Calculated lattice parameter a and density for crystals of space group P-4m2 that contain antimony

The table lists 11 crystals of space group P-4m2 that contain antimony with their lattice parameter a and density. We calculated these values with LDA, using CP2K. The mean atomic mass column requires no calculation. The formula alone determines it.

<table>
<tr><th>crystal</th><th>a (Å)</th><th>density (g/cm³)</th><th>mean atomic mass (u)</th></tr>
<tr><td>ZrTiCo2Sb2</td><td>4.162</td><td>8.15</td><td>83.41</td></tr>
<tr><td>GaSbN2</td><td>3.318</td><td>6.30</td><td>54.87</td></tr>
<tr><td>AlInSb2N4</td><td>3.462</td><td>5.98</td><td>55.17</td></tr>
<tr><td>In4Sb3As</td><td>4.500</td><td>5.81</td><td>112.44</td></tr>
<tr><td>Zr2CuSb3</td><td>3.865</td><td>8.02</td><td>101.88</td></tr>
<tr><td>GaIn7Sb8</td><td>4.540</td><td>5.81</td><td>115.47</td></tr>
<tr><td>GaAlSb2</td><td>4.303</td><td>5.03</td><td>85.06</td></tr>
<tr><td>In4Sb3N</td><td>4.301</td><td>6.21</td><td>104.82</td></tr>
<tr><td>AlGa3Sb4</td><td>4.298</td><td>5.38</td><td>90.40</td></tr>
<tr><td>ZnSnSb2</td><td>4.416</td><td>5.90</td><td>106.90</td></tr>
<tr><td>In2SbN</td><td>3.876</td><td>6.54</td><td>91.35</td></tr>
</table>

A higher mean atomic mass usually goes with a larger lattice parameter a in this set. Zr2CuSb3 and GaAlSb2 run against this trend. Zr2CuSb3 has the higher mean atomic mass (101.88 u against 85.06 u). Yet its lattice parameter a is smaller (3.865 Å against 4.303 Å). The lattice parameter a spans from 3.318 Å for GaSbN2 to 4.540 Å for GaIn7Sb8. Calculations with LDA typically give slightly too small volumes. This makes the densities slightly too high.